Table of volume per atom and formation energy for crystals that contain nickel

VASP was used to calculate the volume per atom and formation energy of 11 crystals that contain nickel with PBE, and the results were entered in the table. The mean atomic mass was not a calculated result. It followed directly from the chemical formula.

| crystal | structure | volume per atom (Å³) | mean atomic mass (u) | formation energy (eV/atom) |
|---|---|---|---|---|
| DyNiSn4 | Cmmm | 23.59 | 116 | −0.35 |
| Ni21Sn2B6 | Fm-3m | 10.17 | 53 | −0.28 |
| LaNi6Sn6 | P6/mmm | 17.57 | 93 | −0.26 |
| ErNi6Ge4 | P-6m2 | 13.70 | 74 | −0.48 |
| Zr2Ni3Si | P6_3/mmc | 14.22 | 64 | −0.64 |
| CoNiMo4 | R-3m | 15.57 | 84 | 0.62 |
| NdCo3NiC | P6/mmm | 12.41 | 65 | −0.14 |
| TiNbAl2Ni4 | P4/mmm | 13.15 | 54 | −0.54 |
| NiAs | NiAs type | 14.55 | 67 | −0.29 |
| Ni2Ag3Sn2 | Pnma | 17.44 | 97 | −0.02 |
| TbNi9Si2 | I4_1/amd | 12.20 | 62 | −0.48 |

DyNiSn4 showed the largest volume per atom in the table (23.59 Å³), while the smallest volume per atom, 10.17 Å³, was found for Ni21Sn2B6. The crystals with the larger volume per atom generally also had the higher mean atomic mass.

Not every crystal followed this tendency. LaNi6Sn6, with a volume per atom of 17.57 Å³, had a larger volume per atom than Ni2Ag3Sn2 (17.44 Å³), yet its mean atomic mass of 93 u was lower than the 97 u of Ni2Ag3Sn2. Divided into the 4 crystals that contain tin and the remaining ones, the table gave mean values of volume per atom of 17.19 Å³ and 13.69 Å³.